This page collects the calculated band gap and formation energy of 8 crystals that contain caesium, obtained with PBE in GPAW 26.7.0.

| crystal | band gap (eV) | formation energy (eV/atom) |
|---|---|---|
| CsAsH2O4 (P2_1/m) | 3.84 | -1.3323 |
| CsLaAl2As2 (Pm) | 0.31 | -0.4951 |
| Cs3Na2Cl5 (P4/mmm) | 4.35 | -1.7957 |
| Cs5ICl4 (P4/mmm) | 4.06 | -1.8388 |
| Cs2RbBiH6 (Fm-3m) | 2.02 | 0.0258 |
| Cs2PdCl4 (P4/mmm) | 1.65 | -1.4626 |
| CsTi2P2 (I4/mmm) | 0.00 | -0.8229 |
| Cs2Ga2TeS3 (P1) | 2.48 | -0.9875 |

A larger band gap tends to go with a lower formation energy. Cs2RbBiH6 goes against this: its band gap is larger than that of CsTi2P2 (2.02 eV against 0.00 eV), yet its formation energy is higher (0.0258 eV/atom against -0.8229 eV/atom). Cs3Na2Cl5 has the largest band gap in the table, 4.35 eV, and CsTi2P2 the smallest band gap, 0.00 eV. Of the crystals, 3 contain chlorine. Their mean band gap is 3.35 eV, against 1.73 eV for the others.